Exercise: comparing volume per atom, maximum zone-centre phonon frequency without LO shift and density across crystals of space group P-4m2

In this exercise we look at 8 crystals of space group P-4m2. For each one, the volume per atom, maximum zone-centre phonon frequency without LO shift and density were calculated with rigid-ion Morse, using LAMMPS.

```
crystal        volume per atom (Å³)  max. phonon at Γ, no LO shift (cm⁻¹)  density (g/cm³)
CaZn5O6                      12.579                                 663.3             5.09
MgZn3O4                      11.768                                 674.7             5.02
Al2O3                        10.274                                 957.7             3.30
ZrGeO4                       10.891                                1000.0             5.79
Li4Zr2SiGeO10                11.230                                1005.7             3.87
SiGeSn2O8                    23.587                                1022.9             2.73
TiSi2SnO8                    21.241                                1044.3             2.28
Si3SnO8                      19.597                                1081.4             2.34
```

The highest maximum zone-centre phonon frequency without LO shift in the table belongs to Si3SnO8 (1081.4 cm⁻¹). The lowest belongs to CaZn5O6 (663.3 cm⁻¹). Now compare density with maximum zone-centre phonon frequency without LO shift. On the whole, the crystals with a higher density are the ones whose maximum zone-centre phonon frequency without LO shift is lower. An exception appears with ZrGeO4 and MgZn3O4. Although ZrGeO4 has the higher density (5.79 g/cm³ against 5.02 g/cm³), its maximum zone-centre phonon frequency without LO shift of 1000.0 cm⁻¹ is higher than the 674.7 cm⁻¹ of MgZn3O4. Among the crystals, 4 contain silicon. Their maximum zone-centre phonon frequency without LO shift averages 1038.6 cm⁻¹, and that of the other crystals averages 823.9 cm⁻¹.